Calculations with GPAW at the PBE level yielded the density of states near the Fermi level and maximum atomic spin moment reported below for 6 point defects in crystals that contain germanium.

| crystal | crystal structure | defect | DOS within 0.4 eV of the Fermi level (states/eV per atom) | max. spin moment of an atom (μB) |
|---|---|---|---|---|
| MgMnGe | P4/nmm | Mg vacancy, cell of 23 atoms | 0.6 | 2.2 |
| Co2NiSiGe | P-6m2 | Fe-doped, +1.5% biaxial strain in the (0001) plane, cell of 30 atoms | 0.9 | 1.0 |
| Co2Ni2SiGe | Pm | 25% Au | 0.7 | 0.3 |
| Ge | R-3 | 2.5% Mn, +2.4% biaxial strain in the (0001) plane | 0.2 | 3.4 |
| SiGe4Sn3 | P3m1 | Mn-doped, cell of 32 atoms | 0.2 | 3.4 |
| FeGe | P6/mmm | C interstitial, cell of 37 atoms | 0.7 | 1.8 |

In general, a higher density of states near the Fermi level goes along with a smaller maximum atomic spin moment in this set. For Fe-doped Co2NiSiGe and Co2Ni2SiGe with 25% Au the tendency does not hold. With 0.9 states/eV per atom, the density of states near the Fermi level of Fe-doped Co2NiSiGe is higher than the 0.7 states/eV per atom of Co2Ni2SiGe with 25% Au, yet its maximum atomic spin moment, 1.0 μB, is larger than 0.3 μB.